Listed below are 10 cadmium-doped crystals together with their maximum atomic spin moment and distance to the site's neighbours. These quantities were computed at the r2SCAN+D3(BJ)-ATM level, and the unnamed code was used for all calculations.

| crystal | crystal structure | defect | max. spin moment of an atom (μB) | mean distance to neighbours (Å) |
|---|---|---|---|---|
| Ca2SnO4 | Pbam | Cd-doped, cell of 28 atoms | 0.3 | 2.2109 |
| LaGaO3 | R-3c | Cd-doped, cell of 30 atoms | 0.1 | 2.1489 |
| NbAlO4 | C2/m | Cd-doped, cell of 36 atoms | 0.4 | 2.1564 |
| MgInAg2F7 | Imma | Cd-doped, cell of 44 atoms | 0.3 | 2.2317 |
| CuBC4N4 | P-43m | Cd-doped, cell of 40 atoms | 0.0 | 2.1574 |
| Al4Se3S | P3m1 | Cd-doped, cell of 32 atoms | 0.1 | 2.5639 |
| GaAgO2 | Pna2_1 | Cd-doped, cell of 32 atoms | 0.1 | 2.1601 |
| ZrO2 | P4_2/nmc | Cd-doped, cell of 48 atoms | 0.2 | 2.1873 |
| ScSbO4 | I-4 | Cd-doped, cell of 48 atoms | 0.2 | 2.1115 |
| NbInO4 | P2/c | Cd-doped, cell of 24 atoms | 0.2 | 2.2445 |

Among the crystals considered, Cd-doped Al4Se3S has the largest distance to the site's neighbours, at 2.5639 Å, while the smallest distance to the site's neighbours, 2.1115 Å, is obtained for Cd-doped ScSbO4. Within this set, the maximum atomic spin moment and the distance to the site's neighbours appear to be unrelated. Averaged over the 7 crystals that contain oxygen, the distance to the site's neighbours is 2.1742 Å. For the rest of the table, the average is 2.3177 Å.